## Data on crystals of three elements: density and volume per atom

Below are the density and volume per atom of 18 crystals of three elements. All values come from PET-OMat-S calculations run in UPET 0.3.1.

```
crystal               density (g/cm³)  volume per atom (Å³)
ZnAl3Pt12 (P4/mmm)               17.1                  15.1
NiRe2Sn (Ama2)                   14.7                  15.5
LuRh3B (Pm-3m)                   11.4                  14.4
PdRuGe2 (P2_1)                    9.8                  15.0
PtTeSe (P3m1)                     9.4                  23.6
ScRh3B (Pm-3m)                    8.7                  14.0
Nb6InCd (Pm-3)                    8.6                  18.9
Zn4Ni3Cu (I4/mmm)                 8.5                  12.2
HfSnSe4 (P-4m2)                   6.6                  25.7
SiSn3O8 (C2/m)                    6.2                  11.3
SnAsF (half-Heusler)              5.9                  20.0
Cd4HgSe5 (R3m)                    5.8                  30.1
TaVO5 (P2_1/m)                    5.6                  13.3
TiZnO3 (R-3)                      5.0                  10.7
AlAgSe2 (I-42d)                   4.8                  25.3
Si8Ge7C (F-43m)                   3.8                  20.2
Ca3CdF8 (Pm-3m)                   3.8                  14.0
SrCO3 (Pnma)                      3.6                  13.5
```

ZnAl3Pt12 has the highest density, 17.1 g/cm³, while SrCO3 has the lowest, 3.6 g/cm³. No clear connection between the volume per atom and the density appears in these data. The density follows from two quantities: mean atomic mass and volume per atom. Their ratio, in u per Å³, is converted to g/cm³ by the factor 1.6605. Splitting the table gives a mean density of 5.1 g/cm³ for the 4 crystals that contain oxygen and 8.5 g/cm³ for all others. At nearly equal volume per atom, 15.1 Å³ for ZnAl3Pt12 and 15.0 Å³ for PdRuGe2, the two crystals differ clearly in density, with 17.1 g/cm³ and 9.8 g/cm³.